## A table of crystals of space group P-4m2 and their band gaps

We calculated the band gaps of 8 crystals of space group P-4m2. The method was WC, and the program was Quantum ESPRESSO 7.5. The results fill the table below. The crystal structures were relaxed beforehand with a different method, PBE. The mean atomic mass is not a calculated result. It follows directly from each formula.

```json
[
  {"crystal": "SiGe2Sn", "mean atomic mass (u)": 73.0, "band gap (eV)": 0.000},
  {"crystal": "HgCdTe2", "mean atomic mass (u)": 142.1, "band gap (eV)": 0.000},
  {"crystal": "Li2CrTe2", "mean atomic mass (u)": 64.2, "band gap (eV)": 0.000},
  {"crystal": "Li2VTe2", "mean atomic mass (u)": 64.0, "band gap (eV)": 0.000},
  {"crystal": "LaNbO4", "mean atomic mass (u)": 49.3, "band gap (eV)": 1.326},
  {"crystal": "YNbO4", "mean atomic mass (u)": 41.0, "band gap (eV)": 1.646},
  {"crystal": "ScNbO4", "mean atomic mass (u)": 33.6, "band gap (eV)": 1.861},
  {"crystal": "NbAlO4", "mean atomic mass (u)": 30.6, "band gap (eV)": 2.162}
]
```

The band gap and the mean atomic mass tend to move in opposite directions. Where the band gap is larger, the mean atomic mass is usually lower. The band gap drops steadily in the series ScNbO4 1.861 eV, YNbO4 1.646 eV, LaNbO4 1.326 eV. Each step replaces one element with the next one down the same group.